**Bulk modulus and band gap in a set of crystals of space group Fm-3m**

The bulk modulus and band gap tabulated here were calculated for 10 crystals of space group Fm-3m. The calculations used r2SCAN and were run in GPAW. Of the quantities tabulated, only the mean atomic mass is obtained from the formula rather than calculated.

```
crystal     mean atomic mass (u)  bulk modulus (GPa)  band gap (eV)
Cs2AgBiBr6                   106                  25           1.64
Ta3Fe                        150                 216           0.00
Cs2NaInCl6                    62                  23           3.75
SrYPb6                       177                  46           0.00
Cs3Bi                        152                  10           0.81
CsRbCd2Br6                    92                  29           1.43
Cs2NaYCl6                     59                  22           5.64
Li3Pb                         57                  27           0.00
Nb3Ag                         97                 169           0.00
HfTiCl6                       55                  43           0.00
```

As a rule, though not without exceptions, the crystals with a higher bulk modulus are those with a smaller band gap. One departure from the trend involves Cs2AgBiBr6 and Cs3Bi. The bulk modulus is 25 GPa for Cs2AgBiBr6 and 10 GPa for Cs3Bi, whereas the band gap is 1.64 eV and 0.81 eV respectively, so the band gap of Cs2AgBiBr6 is larger despite its higher bulk modulus. Splitting the table, the 5 entries that contain caesium average 2.65 eV in band gap, compared with 0.00 eV for the others.